Films with (110) faces that contain bismuth and their ionisation energy, surface energy and band gap

This table covers 12 films with (110) faces that contain bismuth. For each crystal it gives the ionisation energy, surface energy and band gap. The values come from calculations with r2SCAN in the unnamed plane-wave code.

| crystal | crystal structure | film | ionisation energy (eV) | surface energy (J/m²) | band gap (eV) |
|---|---|---|---|---|---|
| CdSiBi2(110) | I-42d | 9.2 Å | 4.4 | 0.4 | 0.16 |
| LaNiBi(110) | half-Heusler | 11.7 Å | 3.4 | 1.0 | 0.21 |
| Na3Bi(110) | Fm-3m | 10.8 Å | 3.3 | 0.4 | 0.21 |
| ZrCoBi(110) | half-Heusler | 11.0 Å | 4.0 | 1.6 | 0.25 |
| GaBi(110) | zinc blende | 9.0 Å | 4.2 | 0.4 | 0.28 |
| TlBi(110) | zinc blende | 4.8 Å | 4.4 | 0.2 | 0.49 |
| LaBiTe2O(110) | P4/nmm | 8.5 Å | 4.5 | 0.4 | 0.59 |
| BaSrBiCl(110) | P4/mmm | 6.6 Å | 3.4 | 0.2 | 1.05 |
| BiAsSe(110) | Pnma | 8.7 Å | 4.9 | 0.3 | 1.11 |
| Ba2FeBiO6(110) | Fm-3m | 5.8 Å | 5.5 | 0.6 | 1.21 |
| NbBiO4(110) | Cmc2_1 | 7.6 Å | 7.0 | 0.5 | 2.90 |
| Bi2SeO6(110) | Ccce | 8.0 Å | 6.9 | 0.3 | 3.14 |

As a rule, a higher ionisation energy goes with a larger band gap in this table. The tendency does not hold for CdSiBi2(110) and BaSrBiCl(110). The ionisation energy of CdSiBi2(110) is 4.4 eV, that of BaSrBiCl(110) is 3.4 eV. The band gap of CdSiBi2(110) is 0.16 eV, that of BaSrBiCl(110) is 1.05 eV, so it is smaller for CdSiBi2(110). Bi2SeO6(110) has the largest band gap, with 3.14 eV. CdSiBi2(110) has the smallest, with 0.16 eV.